**Calculated mean nearest-neighbour distance and elastic constant C33 of crystals of space group P-6m2**

We compute the mean nearest-neighbour distance and elastic constant C33 of 14 crystals of space group P-6m2 with PET-MAD-S 1.6, using UPET, and collect the results in the table below.

```
crystal     mean nearest-neighbour distance (Å)  C33 (GPa)
BaYMg4                                   3.2843      48.95
BaAlSn                                   3.0371      56.53
BaAlGe                                   2.8783      85.36
BaAlSi                                   2.8523      92.78
ScZn2Te3H                                2.6746     125.47
Ba2Hf2P3F3                               2.5481     120.88
ZrNbRuC                                  2.3668     389.66
Na2NCl                                   2.3407      58.88
TaNbCN                                   2.2234     623.31
Zr2VN3                                   2.2220     607.68
Ta4NbN5                                  2.2161     707.77
HfNb5N6                                  2.2122     580.89
Nb2Mo3N5                                 2.1956     552.83
Al3InC3                                  2.0215     273.24
```

A higher elastic constant C33 mostly goes with a smaller mean nearest-neighbour distance in this set. The trend does not hold for TaNbCN and Al3InC3. Although the elastic constant C33 of TaNbCN is higher (623.31 GPa against 273.24 GPa), its mean nearest-neighbour distance is larger (2.2234 Å against 2.0215 Å).

We find a further counterexample in ScZn2Te3H and Na2NCl. With 125.47 GPa, ScZn2Te3H has the higher elastic constant C33, while Na2NCl reaches 58.88 GPa. The mean nearest-neighbour distance of ScZn2Te3H, however, is larger, at 2.6746 Å compared with 2.3407 Å for Na2NCl. In the series BaAlSi 92.78 GPa, BaAlGe 85.36 GPa, BaAlSn 56.53 GPa, one element moves down its group of the periodic table, and the elastic constant C33 decreases with every step.